Calculated gap between filled and empty levels, distance to the site's neighbours and change in volume per atom for scandium-doped crystals

The numbers below are calculated, not measured: gap between filled and empty levels, distance to the site's neighbours and change in volume per atom for 8 scandium-doped crystals, obtained with HSE06 in the unnamed plane-wave code.

| crystal | crystal structure | defect | gap between filled and empty levels (eV) | mean distance to neighbours (Å) | change in volume (%) |
|---|---|---|---|---|---|
| CaMoO4 | I4_1/a | Sc-doped, cell of 48 atoms | 0.000 | 2.2854 | -3.0 |
| YTaO4 | P2/c | Sc-doped, cell of 24 atoms | 5.920 | 2.3805 | 0.5 |
| SrO2 | Cmcm | Sc-doped, cell of 48 atoms | 2.518 | 2.3129 | -3.6 |
| InCuSe2 | I-42d | Sc-doped, cell of 32 atoms | 1.078 | 2.5839 | -0.1 |
| BaLaAlS4 | P2_1/m | Sc-doped, cell of 28 atoms | 2.715 | 2.6866 | -1.5 |
| Nb2O5 | C2/c | Sc-doped, cell of 28 atoms | 2.152 | 2.0953 | 3.3 |
| TiO2 | I4_1/amd | Sc-doped, cell of 30 atoms | 0.000 | 2.0634 | 1.9 |
| Ca3As2P | P-62m | Sc-doped, cell of 36 atoms | 0.000 | 2.8210 | -1.6 |

There is no clear trend linking gap between filled and empty levels and distance to the site's neighbours among the entries here.